Crystals of space group P-62m: density and formation energy

For 7 crystals of space group P-62m, the density and formation energy were computed at the PBE level with Quantum ESPRESSO 7.5. The table gives the results.

\begin{tabular}{lrr}
\hline
crystal & density (g/cm³) & formation energy (eV/atom) \\
\hline
FePtSb & 12.062 & 0.15 \\
FePtAs & 12.007 & 0.03 \\
FePtP & 11.151 & -0.19 \\
Pd6SiGe2 & 9.941 & -0.60 \\
LaMgTl & 7.028 & -0.38 \\
Y10Si3Ge3 & 4.958 & -0.79 \\
Sc10Si3Ge3 & 3.913 & -0.81 \\
\hline
\end{tabular}

As the formation energy grows, the density tends to grow with it, though not in every case. An exception appears between LaMgTl (formation energy −0.38 eV/atom, density 7.028 g/cm³) and Pd6SiGe2 (formation energy −0.60 eV/atom, density 9.941 g/cm³). The formation energy is higher for LaMgTl, but its density is lower.